In this example, VASP 6.6.1 and RPBE+D3 were used to calculate the volume per atom, density and formation energy for 12 crystals that contain sulfur, and the results are collected in the table below. Unlike the other columns, the mean atomic mass comes from the formula alone, not from the calculations.

| crystal | volume per atom (Å³) | density (g/cm³) | mean atomic mass (u) | formation energy (eV/atom) |
|---|---|---|---|---|
| GaCuS2 (Pmn2_1) | 16.215 | 5.05 | 49.3 | -0.29 |
| GeS2 (Pa-3) | 18.265 | 4.14 | 45.6 | -0.02 |
| Zn2Cd2SiGeS8 (C2/m) | 20.002 | 4.23 | 50.9 | -0.51 |
| ZnCdGeS4 (Imma) | 20.473 | 4.39 | 54.1 | -0.45 |
| MgZn2CdS4 (Pm) | 21.740 | 3.78 | 49.5 | -0.93 |
| GaInS2 (Pmn2_1) | 22.583 | 4.57 | 62.2 | -0.65 |
| Al4SeS3 (P-3m1) | 22.805 | 2.58 | 35.4 | -0.87 |
| Al4SeS3 (P-6m2) | 22.806 | 2.58 | 35.4 | -0.87 |
| GeS2 (P4_2/nmc) | 23.189 | 3.26 | 45.6 | -0.37 |
| GeS2 (I-42d) | 23.976 | 3.16 | 45.6 | -0.40 |
| Bi2SeS2 (P2/m) | 27.731 | 6.72 | 112.2 | -0.41 |
| Bi2TeSeS (Pm) | 30.500 | 7.15 | 131.3 | -0.33 |

Within this table, knowing the volume per atom of a crystal does not help to predict its mean atomic mass in any clear way. Among these crystals, Bi2TeSeS has the largest volume per atom (30.500 Å³). The smallest value, 16.215 Å³, is found for GaCuS2.